Outward shift of the neighbours, defect formation energy and maximum shift of a host atom for caesium vacancies

Each row holds one of 16 caesium vacancies. The columns give the outward shift of the neighbours, defect formation energy and maximum shift of a host atom, calculated with PBE in VASP 6.6.1.

```
crystal	crystal structure	defect	mean outward shift of neighbours (Å)	defect formation energy (eV)	max. shift of a host atom (Å)
Cs2HgO2	I4/mmm	Cs vacancy, −2% biaxial strain in the (001) plane, cell of 24 atoms	0.26	2.867	0.267
CsSb2S4	P-1	Cs vacancy, cell of 27 atoms	0.06	3.108	0.671
CsRbH2	R-3m	Cs vacancy, cell of 27 atoms	0.27	2.459	0.273
Cs3Sb2Cl9	P321	Cs vacancy (site 2 of 2), cell of 27 atoms	-0.01	4.164	0.138
CsI	CsCl type	Cs vacancy, cell of 31 atoms	0.13	3.747	0.253
CsFeSe2	Immm	Cs vacancy, cell of 31 atoms	-0.04	2.284	0.568
Cs2CdHgF6	Fm-3m	Cs vacancy, cell of 29 atoms	0.08	5.532	0.128
Cs3ScV2O8	P-3m1	Cs vacancy (12-fold site), cell of 27 atoms	0.12	4.102	0.371
CsHg2	cubic Laves	Cs vacancy, cell of 23 atoms	0.04	-0.407	0.873
CsClO4	F-43m	Cs vacancy, cell of 23 atoms	0.01	5.801	0.010
Cs2O	R-3m	Cs vacancy, cell of 35 atoms	0.40	0.339	0.458
Cs4PBr	R-3m	Cs vacancy (next to 1 Br, 6 Cs and 3 P), cell of 23 atoms	-0.16	0.878	0.547
CsRb	P4/mmm	Cs vacancy, cell of 31 atoms	-0.11	0.350	0.289
CsGaS2	C2/c	Cs vacancy, cell of 31 atoms	0.10	3.645	0.400
CsTeSeO6	Imma	Cs vacancy, cell of 35 atoms	-0.01	4.461	0.102
Cs3Y3N2	P-62m	Cs vacancy, cell of 23 atoms	0.19	-0.315	0.528
```

- Among these crystals, the defect formation energy is highest for the Cs vacancy in CsClO4 (5.801 eV). It is lowest for the Cs vacancy in CsHg2 (-0.407 eV).
- The defect formation energy and the maximum shift of a host atom tend to move in opposite directions. Where the defect formation energy is higher, the maximum shift of a host atom is mostly smaller.
- The Cs vacancy in CsSb2S4 and the Cs vacancy in CsRb go against this tendency. The Cs vacancy in CsSb2S4 has the higher defect formation energy of the two (3.108 eV against 0.350 eV). Yet its maximum shift of a host atom is larger (0.671 Å against 0.289 Å).

Defect energies are given for neutral defects. The reference for exchanged atoms is the pure elements.